## The formation energy, volume per atom and minimum direct gap of crystals that contain zirconium

We calculated the formation energy, volume per atom and minimum direct gap of 11 crystals that contain zirconium with PBEsol in GPAW. The table reports the results. The formula alone fixes the mean atomic mass listed in the table.

```
crystal	mean atomic mass (u)	formation energy (eV/atom)	volume per atom (Å³)	minimum direct gap (eV)
ZrHfPb2Se6 (Cm)	115.8	-0.80	31.116	1.375
Zr2Hf2SeS7 (Cm)	70.2	-1.56	22.727	0.222
ZrPCl (P-4m2)	52.5	-0.92	20.735	0.653
ZrHf3S8 (P-42m)	73.6	-1.39	19.798	0.771
Y2ZrHfO7 (Cm)	50.9	-3.51	15.968	4.485
ZrGeC2 (P3m1)	47.0	0.24	14.108	1.232
BaZrHfSnO6 (I-4)	62.2	-2.92	14.034	2.647
Zr2HfSn3O9 (Cmmm)	57.4	-2.41	14.000	1.645
ZrHfGe2O6 (P4/mmm)	51.1	-2.12	13.541	1.434
ZrTiO4 (P2/c)	33.8	-3.28	12.728	2.843
ZrAl2PbO6 (I-42m)	44.8	-2.62	10.340	2.829
```

The formation energy is highest for ZrGeC2 (0.24 eV/atom). It is lowest for Y2ZrHfO7 (−3.51 eV/atom). On the whole, the crystals with the larger minimum direct gap are those with the lower formation energy. Compare ZrHfPb2Se6 with Zr2Hf2SeS7. The minimum direct gap is 1.375 eV for ZrHfPb2Se6 and 0.222 eV for Zr2Hf2SeS7. The formation energy, however, is −0.80 eV/atom for ZrHfPb2Se6 and −1.56 eV/atom for Zr2Hf2SeS7, so it is higher for ZrHfPb2Se6. Averaged over the 6 crystals that contain oxygen, the formation energy is −2.81 eV/atom. For the remaining crystals the mean is −0.89 eV/atom. The calculations leave open whether each of these crystals can be made. Some exist only as proposals on paper.